We calculate the effective electron mass, effective hole mass and band gap of 16 crystals that contain indium with PBEsol in CP2K 2026.2, and the following table reports the results. Before these calculations, we relax the crystal structures with PBE. The column of mean atomic masses follows from the formulas and owes nothing to the calculations.

| crystal | electron mass (mₑ) | mean atomic mass (u) | hole mass (mₑ) | band gap (eV) |
|---|---|---|---|---|
| ScInSi2O7 (C2) | 0.511 | 29.8 | 2.4 | 3.3 |
| Al5GaIn2O12 (P1) | 0.301 | 31.3 | 3.8 | 2.6 |
| ScAl2InN4 (Aem2) | 0.282 | 33.7 | 1.2 | 2.2 |
| Sc2GaInO6 (P-3m1) | 0.273 | 37.0 | 0.6 | 1.9 |
| ScGaInN3 (C2/m) | 0.206 | 45.3 | 0.5 | 1.7 |
| Sc3In2N5 (R-3m) | 0.595 | 43.5 | 0.4 | 1.1 |
| Al3InB2N6 (P3m1) | 0.486 | 25.1 | 0.7 | 1.0 |
| GaInP2 (Pca2_1) | 0.064 | 61.6 | 0.2 | 0.8 |
| Al3InSb2P2 (Cm) | 0.248 | 62.7 | 0.2 | 0.7 |
| YSc2InN4 (R3m) | 0.401 | 43.7 | 0.4 | 0.7 |
| GaInP2 (Pmc2_1) | 0.063 | 61.6 | 0.2 | 0.7 |
| YSc2In2N5 (R3m) | 0.347 | 47.8 | 0.4 | 0.7 |
| InAuS3 (C2/c) | 0.641 | 81.6 | 1.9 | 0.5 |
| InAu7O4 (C2/m) | 0.723 | 129.8 | 1.0 | 0.4 |
| InP (wurtzite) | 0.033 | 72.9 | 0.1 | 0.4 |
| AlInSbP (Cm) | 0.059 | 73.6 | 0.1 | 0.4 |

The effective hole mass and the effective electron mass largely move together: where the effective hole mass is larger, the effective electron mass is usually larger too. One exception concerns ScAl2InN4 and Sc3In2N5: ScAl2InN4 has the larger effective hole mass, 1.2 mₑ compared with 0.4 mₑ, but its effective electron mass, 0.282 mₑ, is smaller than the 0.595 mₑ of Sc3In2N5. Among these crystals, InAu7O4 has the largest effective electron mass, 0.723 mₑ, and InP the smallest, 0.033 mₑ. The mean effective electron mass is 0.093 mₑ among the 5 crystals that contain phosphorus and 0.433 mₑ among the others.